### Calculated lattice parameter b and shear modulus for crystals of space group Cmm2 that contain tellurium

The following table gathers the lattice parameter b and shear modulus of 7 crystals of space group Cmm2 that contain tellurium. All values come from calculations with PBE, carried out in VASP 6.6.1.

\begin{tabular}{lrr}
\hline
crystal & b (Å) & shear modulus (GPa) \\
\hline
CdHg3Te2Se2 & 9.130 & 12.9 \\
MgZn2CdTe2Se2 & 8.711 & 18.1 \\
Mg2ZnCdTe2Se2 & 8.845 & 15.8 \\
Zn3CdTe2Se2 & 8.620 & 21.1 \\
BaZrAg2Te4 & 10.636 & 8.7 \\
ZnCd3Te2Se2 & 8.944 & 15.9 \\
Mg3CdTe2Se2 & 8.908 & 14.2 \\
\hline
\end{tabular}

In the table, Zn3CdTe2Se2 has the highest shear modulus and BaZrAg2Te4 the lowest, with values of 21.1 GPa and 8.7 GPa respectively. On the whole, crystals with a larger lattice parameter b tend to have a lower shear modulus, although the trend is not without exceptions. The tendency does not hold for ZnCd3Te2Se2 and Mg2ZnCdTe2Se2. With a larger lattice parameter b (8.944 Å against 8.845 Å), ZnCd3Te2Se2 still has a higher shear modulus (15.9 GPa against 15.8 GPa). For the 4 crystals that contain zinc, the mean shear modulus is 17.7 GPa, and for all the others it is 11.9 GPa.